### Outward shift of the neighbours and maximum gap near the Fermi level of point defects in crystals that contain sulfur

PBE calculations in VASP give the outward shift of the neighbours and maximum gap near the Fermi level of the 20 point defects in crystals that contain sulfur listed here.

```
crystal     crystal structure                                                     defect  mean outward shift of neighbours (Å)  max. gap near the Fermi level (eV)
NaS2                    I-42d                  S vacancy (2-fold site), cell of 23 atoms                                 −0.93                                1.43
ZnGa4HgS8                  C2                  S vacancy (site 1 of 4), cell of 27 atoms                                 −0.06                                1.78
ScCuS2                   P3m1                               Sc vacancy, cell of 35 atoms                                  0.04                                1.07
MgSn2Se2S               P-3m1                                S vacancy, cell of 23 atoms                                 −0.09                                0.42
Zn4CdSeS4                 R3m                  S vacancy (site 1 of 4), cell of 29 atoms                                 −0.20                                0.95
Li3PSe2S2                Fmm2                         S-on-Se antisite, cell of 32 atoms                                 −0.11                                2.30
Ag3SbS3                   R3c                               Sb vacancy, cell of 27 atoms                                 −0.04                                1.18
MgCdS2                   R-3m                        Mg-on-Cd antisite, cell of 28 atoms                                 −0.06                                1.48
Si2TeS3                    C2                         S-on-Te antisite, cell of 36 atoms                                 −0.15                                2.27
SnPb2SeS2                P3m1  S-on-Pb antisite (next to 3 S and 3 Se), cell of 24 atoms                                  0.04                                0.29
Cd3SeS2                  P3m1                  S vacancy (site 4 of 4), cell of 35 atoms                                 −0.15                                0.90
Zn2SeS                  P-4m2                                S vacancy, cell of 31 atoms                                 −0.04                                1.77
Cd7Se2S5                  R3m           Se-on-S antisite (site 1 of 5), cell of 42 atoms                                  0.09                                0.58
Cd6Te2SeS3               P3m1                  S vacancy (site 1 of 3), cell of 35 atoms                                  0.06                                0.32
KSbP2S7                    C2                                P vacancy, cell of 32 atoms                                 −0.46                                1.10
Cd5HgTe3S3                 Pm                 Cd vacancy (site 2 of 5), cell of 23 atoms                                 −0.32                                0.30
CdPbSeS                   R3m                         Se-on-S antisite, cell of 28 atoms                                  0.06                                0.64
ZrHfPtS6                    –                  S-on-Pt antisite, sheet, cell of 36 atoms                                  0.07                                1.38
Sb4Te3S3                    –    S-on-Te antisite (site 1 of 3), sheet, cell of 20 atoms                                 −0.14                                0.87
Zn5CdSeS5                P3m1                  S vacancy (site 1 of 5), cell of 35 atoms                                 −0.06                                1.39
```

Sorting by maximum gap near the Fermi level leaves the outward shift of the neighbours without any clear pattern. The outward shift of the neighbours ranges from −0.93 Å for the S vacancy in NaS2 to 0.09 Å for the Se-on-S antisite in Cd7Se2S5.